# Calculated density of states near the Fermi level and work function of films that contain tungsten

Listed below are 14 films that contain tungsten and their density of states near the Fermi level and work function, each computed in VASP 6.6.1 with PBE. The geometries were taken from an earlier relaxation with PBEsol.

\begin{tabular}{lrrrr}
\hline
crystal & crystal structure & film & DOS within 0.2 eV of the Fermi level (states/eV per atom) & work function (eV) \\
\hline
Ta2W(110) & – & 14 Å, W at the surface & 1.148 & 4.71 \\
W2Si3Ge(010) & Cmmm & 4.0 Å & 1.048 & 4.45 \\
TaW(100) & Cmmm & 12.8 Å & 0.983 & 4.00 \\
NbW2Mo(010) & Cmm2 & 9.0 Å & 0.778 & 4.60 \\
WSiGe(100) & I4mm & 6.5 Å & 0.739 & 4.83 \\
HfWC(11-20) & P3m1 & 7.7 Å & 0.697 & 3.50 \\
NbWSi4(110) & – & 9 Å, Nb at the surface & 0.585 & 3.71 \\
WMoC(001) & P2\_1/c & 12.1 Å & 0.576 & 4.22 \\
Ta3WC2(10-10) & – & 11 Å, W at the surface & 0.573 & 4.02 \\
W2SiC(11-20) & P-6m2 & 5.9 Å & 0.495 & 4.32 \\
TaWN2(100) & Pmn2\_1 & 9.2 Å & 0.399 & 3.79 \\
WO2(110) & – & 10 Å, O at the surface & 0.357 & 4.83 \\
WN(11-20) & WC type & 5.7 Å & 0.329 & 4.47 \\
WMoSi4(010) & Cmmm & 15.6 Å & 0.303 & 4.46 \\
\hline
\end{tabular}

When the density of states near the Fermi level is compared with the work function across the table, no systematic trend emerges.